The maximum atomic spin moment and maximum shift of a host atom of point defects in crystals that contain tin as calculated

Below are 6 point defects in crystals that contain tin with their maximum atomic spin moment and maximum shift of a host atom. All values are calculated, with PBE in VASP.

```
crystal     crystal structure                                                                       defect  max. spin moment of an atom (μB)  max. shift of a host atom (Å)
MoSnO4                   Cmmm                                             H interstitial, cell of 25 atoms                              1.85                           0.49
ZnCdSn2O6                  R3                                                 Cd vacancy, cell of 39 atoms                              0.19                           0.21
Si4Ge3Sn                   Pm  Si interstitial, +0.75% biaxial strain in the (100) plane, cell of 33 atoms                              0.00                           0.07
SiGe3Sn2N8                 Pm                                   Sn vacancy (site 2 of 2), cell of 27 atoms                              0.55                           0.35
MgCdSn2O6                  R3                            Mg-on-Sn antisite (site 1 of 2), cell of 40 atoms                              0.18                           0.10
Si4SnC5                  P3m1                                             C interstitial, cell of 31 atoms                              0.37                           0.62
```

The maximum atomic spin moment tends to grow with the maximum shift of a host atom, with some exceptions. The tendency does not hold for the C interstitial in Si4SnC5 and the H interstitial in MoSnO4. The maximum shift of a host atom of the C interstitial in Si4SnC5 is larger (0.62 Å against 0.49 Å), but its maximum atomic spin moment (0.37 μB) is smaller than that of the H interstitial in MoSnO4 (1.85 μB). The maximum shift of a host atom ranges from 0.07 Å for the Si interstitial in Si4Ge3Sn to 0.62 Å for the C interstitial in Si4SnC5.